# Calculated mean nearest-neighbour distance and density for crystals of three elements

Calculated with PET-OMAD-S in UPET, the mean nearest-neighbour distance and density of 6 crystals of three elements are collected in the table below. Unlike the other columns, the mean atomic mass comes directly from the formula.

| crystal | mean atomic mass (u) | mean nearest-neighbour distance (Å) | density (g/cm³) |
|---|---|---|---|
| TaWSi4 (Cmmm) | 80 | 2.64 | 9.523 |
| Al2Ru3Si (P-3m1) | 64 | 2.53 | 8.360 |
| Ca2Sn3Pb3 (P-4m2) | 132 | 3.36 | 8.036 |
| B4AsN3 (P3m1) | 20 | 1.62 | 4.433 |
| Al3BN4 (Cm) | 18 | 1.74 | 3.305 |
| K2TiCl6 (Fm-3m) | 38 | 2.58 | 2.443 |

As a rule, a higher mean atomic mass goes with a higher density in this table, though not in every case. Ca2Sn3Pb3 and TaWSi4 go against this tendency. The mean atomic mass of Ca2Sn3Pb3 is higher (132 u against 80 u), but its density is lower (8.036 g/cm³ against 9.523 g/cm³). Density is the mean atomic mass divided by the volume per atom. For Ca2Sn3Pb3, a volume per atom of 27.324 Å³ against 13.867 Å³ for TaWSi4 more than offsets its heavier atoms, which is why Ca2Sn3Pb3 is the less dense crystal. With 9.523 g/cm³, TaWSi4 has the highest density listed, while K2TiCl6 has the lowest at 2.443 g/cm³.